Each row is one of 14 crystals that contain gallium. The columns give formation energy and volume per atom. Every value was calculated with PBE+D3(BJ), using CP2K.

```
crystal         structure  formation energy (eV/atom)  volume per atom (Å³)
GaIn4As3P2           Imm2                      −0.214                26.359
Ga6PN5               P3m1                      −0.399                12.889
GaAlSb2             P-4m2                      −0.095                29.178
Ga2In4SbAs5            C2                      −0.167                27.825
GaHgSeS              P3m1                      −0.214                26.672
GaInSe2                Pm                      −0.529                26.975
GaB4P5                 Cm                      −0.349                12.928
AlGa2InSe6             R3                      −0.534                22.379
Al3Ga3Sb3AsP2        P31m                      −0.236                24.878
Ga3AlN4                Pm                      −0.822                11.347
GaSb                 Pa-3                      −0.045                26.515
Ga2In2AsP3            R3m                      −0.258                23.695
Ga2InSb3            I-4m2                      −0.091                31.256
AlGa3In2Sb3As3         Cm                      −0.142                27.758
```

No crystal here exceeds Ga2InSb3 in volume per atom, at 31.256 Å³. None falls below Ga3AlN4, at 11.347 Å³. Sorting by volume per atom roughly sorts by formation energy too. The crystals with a larger volume per atom mostly show a higher formation energy. Ga2In4SbAs5 goes against this trend. Its volume per atom is larger than that of GaSb, 27.825 Å³ against 26.515 Å³. Yet its formation energy is lower, −0.167 eV/atom against −0.045 eV/atom. Another departure involves GaInSe2 and Al3Ga3Sb3AsP2. With 26.975 Å³, GaInSe2 exceeds the 24.878 Å³ of Al3Ga3Sb3AsP2 in volume per atom. The formation energy of GaInSe2 still does not follow. At −0.529 eV/atom, it is lower than the −0.236 eV/atom of Al3Ga3Sb3AsP2. Of the crystals listed, 6 contain antimony. On average, their volume per atom is 27.902 Å³. For the others it is 20.405 Å³. GaHgSeS and GaInSe2 have nearly the same volume per atom: 26.672 Å³ and 26.975 Å³. Their formation energies differ clearly: −0.214 eV/atom and −0.529 eV/atom.

Whether each crystal can be made is not shown here. Some are purely hypothetical.